Table of net spin moment per atom, work function and density of states near the Fermi level: films that contain gallium

This table holds net spin moment per atom, work function and density of states near the Fermi level of 8 films that contain gallium, all worked out by calculation in VASP with PBEsol.

\begin{tabular}{lrrrrr}
\hline
crystal & crystal structure & film & net moment per atom (μB) & work function (eV) & DOS within 0.2 eV of the Fermi level (states/eV per atom) \\
\hline
Mn2Ga5(100) & P4/mbm & 4.3 Å & 0.526 & 4.4 & 0.676 \\
Zr5Ti3Ga2(100) & – & 8 Å, Ga at the surface & 0.109 & 3.5 & 1.479 \\
Mn2GaCo(110) & F-43m & 4.0 Å & 2.093 & 4.3 & 0.664 \\
MnGa2Ni4W(100) & – & 8 Å, W at the surface & 0.378 & 4.8 & 0.917 \\
MnGaFeAs(001) & P2\_1 & 4.7 Å & 1.208 & 4.5 & 0.569 \\
La2MnGa3Cd3(111) & – & 10 Å, Cd at the surface & 0.323 & 3.9 & 0.983 \\
Y5Mn5Al3Ga2(100) & – & 10 Å, Ga at the surface & 0.841 & 3.7 & 0.998 \\
Ti2GaIn4(100) & – & 10 Å, Ga at the surface & 0.144 & 4.0 & 0.875 \\
\hline
\end{tabular}

Crystals with a larger net spin moment per atom mostly have a lower density of states near the Fermi level. Y5Mn5Al3Ga2(100) and Ti2GaIn4(100) are an exception. The net spin moment per atom of Y5Mn5Al3Ga2(100), 0.841 μB, exceeds that of Ti2GaIn4(100), 0.144 μB, yet the density of states near the Fermi level of Y5Mn5Al3Ga2(100) is higher: 0.998 states/eV per atom against 0.875 states/eV per atom. Of the crystals listed, Mn2GaCo(110) has the largest net spin moment per atom (2.093 μB). The smallest belongs to Zr5Ti3Ga2(100) (0.109 μB).